Listed below are the density and minimum direct gap of 6 crystals of space group Cm that contain carbon. None of the values is taken from experiment: each was calculated with PBE, with VASP used for the runs.

| crystal | density (g/cm³) | minimum direct gap (eV) |
|---|---|---|
| Si3Ge2C5 | 4.31 | 2.14 |
| HfSnC2 | 8.22 | 1.94 |
| Li4GeCS6 | 2.08 | 1.27 |
| HfTiSi8C10 | 4.21 | 1.03 |
| Ag4GeCS6 | 4.06 | 0.64 |
| Si3Ge3SnC | 4.48 | 0.26 |

Of the crystals listed, HfSnC2 has the highest density (8.22 g/cm³), while Li4GeCS6 has the lowest density (2.08 g/cm³). When the density is compared with the minimum direct gap, no consistent pattern is found for these crystals.